Below are change in volume per atom, maximum gap near the Fermi level and distance to the site's neighbours of 11 phosphorus-doped crystals that contain sulfur. All values were calculated with PBE in the unnamed plane-wave code.

| crystal | crystal structure | defect | change in volume (%) | max. gap near the Fermi level (eV) | mean distance to neighbours (Å) |
|---|---|---|---|---|---|
| Pb4SeS3 | R-3m | P-doped, cell of 32 atoms | -0.80 | 0.24 | 2.936 |
| PbS | rock salt | P-doped, cell of 32 atoms | -0.76 | 0.28 | 2.939 |
| MnCd2S3 | P3m1 | P-doped, cell of 24 atoms | -0.58 | 0.47 | 2.453 |
| Cd6Te2SeS3 | P31m | P-doped, cell of 36 atoms | -0.21 | 0.42 | 2.517 |
| ZnCdSeS | Pmm2 | P-doped, cell of 32 atoms | 0.00 | 0.89 | 2.424 |
| ZnCd3SeS3 | Pmm2 | P-doped, cell of 32 atoms | 0.04 | 0.90 | 2.471 |
| ZnS | R3m | P-doped, cell of 30 atoms | 0.13 | 1.76 | 2.326 |
| MgCdS2 | P3m1 | P-doped, cell of 36 atoms | 0.20 | 1.51 | 2.528 |
| Ca2CdHgS4 | P3m1 | P-doped, cell of 32 atoms | 0.32 | 0.23 | 2.679 |
| HfSn3S8 | R-3m | P-doped, cell of 48 atoms | 0.58 | 0.34 | 2.610 |
| Al2CS | R3m | P-doped, cell of 64 atoms | 1.30 | 0.85 | 2.338 |

The largest distance to the site's neighbours belongs to P-doped PbS (2.939 Å), the smallest distance to the site's neighbours to P-doped ZnS (2.326 Å). A larger maximum gap near the Fermi level generally goes with a smaller distance to the site's neighbours here, though not in every case. One exception: the maximum gap near the Fermi level of P-doped MgCdS2 is larger than that of P-doped MnCd2S3, 1.51 eV against 0.47 eV, yet its distance to the site's neighbours, 2.528 Å, is larger than 2.453 Å. P-doped PbS is another exception: its maximum gap near the Fermi level is larger than that of P-doped Ca2CdHgS4 (0.28 eV against 0.23 eV), yet its distance to the site's neighbours is larger (2.939 Å against 2.679 Å). Mean distance to the site's neighbours: 2.407 Å for the 3 crystals that contain zinc, 2.625 Å for the others.